Crystals that contain hafnium and their density of states near the Fermi level, formation energy and volume per atom

Using SIESTA at the optB88-vdW level, we obtain the density of states near the Fermi level, formation energy and volume per atom for 13 crystals that contain hafnium. The table below summarizes them. The calculations do not produce the mean atomic mass. We obtain it from the formula.

```
crystal     structure  DOS within 0.2 eV of the Fermi level (states/eV per atom)  formation energy (eV/atom)  volume per atom (Å³)  mean atomic mass (u)
Zr2Hf2C3N        R-3m                                                      0.148                       -1.39                12.689                 73.68
ZrHfN2         P4/mmm                                                      0.320                       -2.18                11.996                 74.43
Zr2Hf2PC3        R-3m                                                      0.164                       -1.14                14.193                 75.80
Zr2Hf2AsC3       R-3m                                                      0.201                       -1.07                14.575                 81.30
HfMnB           P-62m                                                      0.628                       -0.57                12.348                 81.41
HfFeB           P-62m                                                      0.470                       -0.64                11.845                 81.72
HfTiSiGe       P2_1/m                                                      0.437                       -0.63                16.899                 81.77
HfCoB           P-62m                                                      0.378                       -0.71                11.825                 82.74
Hf2TeS3          P3m1                                                      0.178                       -1.61                24.672                 96.79
Hf2GaC       P6_3/mmc                                                      0.306                       -0.84                16.425                109.68
HfTaSiGe       P2_1/m                                                      0.447                       -0.38                17.128                115.04
HfWSiGe        P2_1/m                                                      0.470                       -0.13                16.727                115.76
Hf2Te2SeS        P3m1                                                      0.144                       -1.27                27.199                120.54
```

Among these crystals, HfMnB has the highest density of states near the Fermi level, 0.628 states/eV per atom, and Hf2Te2SeS the lowest, 0.144 states/eV per atom. A higher formation energy tends to go with a higher density of states near the Fermi level in this table.

Compare Zr2Hf2PC3 with ZrHfN2. The formation energy of Zr2Hf2PC3 is higher (-1.14 eV/atom against -2.18 eV/atom), while its density of states near the Fermi level is lower (0.164 states/eV per atom against 0.320 states/eV per atom). Averaged over the 3 crystals that contain boron, the density of states near the Fermi level is 0.492 states/eV per atom. For the rest of the table it is 0.281 states/eV per atom.

The calculations say nothing about whether all of these crystals can be made. Some of them are purely hypothetical.